**Calculated net spin moment per atom and formation energy of crystals of space group P-3m1 that contain platinum**

The values in this table are calculated net spin moment per atom and formation energy for 6 crystals of space group P-3m1 that contain platinum, obtained with PBE as implemented in GPAW.

| crystal | net moment per atom (μB) | formation energy (eV/atom) |
|---|---|---|
| Al6Co3AgPt2 | 0.12 | -0.547 |
| NiCu3Pt2 | 0.15 | -0.049 |
| FePt5 | 0.61 | -0.079 |
| FeNi2Pt | 1.09 | -0.014 |
| Fe3Co2Pt | 2.11 | -0.041 |
| Fe5Pt | 2.27 | 0.075 |

Of all entries, Fe5Pt has the highest formation energy (0.075 eV/atom) and Al6Co3AgPt2 the lowest (-0.547 eV/atom). Across the table, the net spin moment per atom tends to be larger in crystals whose formation energy is higher. NiCu3Pt2 and FePt5 go against this tendency. The formation energy of NiCu3Pt2 is higher (-0.049 eV/atom against -0.079 eV/atom), yet its net spin moment per atom is smaller: 0.15 μB against 0.61 μB.